## Table of basal-plane Drude plasma energy and formation energy for crystals that contain tantalum

This table holds the basal-plane Drude plasma energy and formation energy of 9 crystals that contain tantalum. The numbers come from r2SCAN calculations run in the unnamed plane-wave code.

| crystal | structure | basal-plane Drude plasma energy (eV) | formation energy (eV/atom) |
|---|---|---|---|
| TaNbB2 | P-6m2 | 2.16 | −0.190 |
| TaWMoAs3 | P3m1 | 3.75 | −0.249 |
| TaNbSi2 | P-6m2 | 4.13 | 0.135 |
| Ti2TaRu3 | P4/mmm | 4.34 | −0.698 |
| TaNi2 | I4/mmm | 4.45 | −0.317 |
| Ti2TaC3 | P-3m1 | 5.32 | −0.990 |
| Ta3NbN2 | P3m1 | 5.57 | −0.915 |
| Ta2Nb | CdI2 type | 6.79 | −0.002 |
| TaNb | P4/nmm | 8.26 | −0.002 |

Plot basal-plane Drude plasma energy against formation energy for these crystals. The points show no clear pattern.